Work function and density of states near the Fermi level of films that contain germanium

The following table gives the work function and density of states near the Fermi level of 11 films that contain germanium. The values are results of LDA calculations carried out in GPAW. No relaxation was performed at this stage. The structures had already been relaxed with PBE.

```
crystal	crystal structure	film	work function (eV)	DOS within 0.2 eV of the Fermi level (states/eV per atom)
Mo3Ge4As2(001)	–	12 Å, As at the surface	5.0	0.793
GeSn(11-20)	NiAs type	6.2 Å	4.5	0.651
Ni2PdGe3(010)	–	10 Å, Pd at the surface	5.0	0.335
NiPdGe2(100)	Pmn2_1	7.1 Å	4.8	0.442
Ti2SiGe(110)	–	7 Å, Ge at the surface	4.8	0.879
FeGe(10-10)	P6/mmm	7.2 Å	4.7	1.040
W3Si5Ge(010)	Fmm2	13.8 Å	4.6	0.491
NbGe2(0001)	P6_222	11.4 Å	4.5	0.792
Ta2NbSi3Ge3(001)	C2	20.1 Å	4.6	0.587
HfVGe(001)	I4/mmm	21.6 Å	3.5	0.652
LiAg2Ge(110)	Heusler	11.4 Å	4.5	0.213
```

The highest density of states near the Fermi level belongs to FeGe(10-10) (1.040 states/eV per atom) and the lowest to LiAg2Ge(110) (0.213 states/eV per atom). Whether the work function is high or low tells little about the density of states near the Fermi level of these crystals.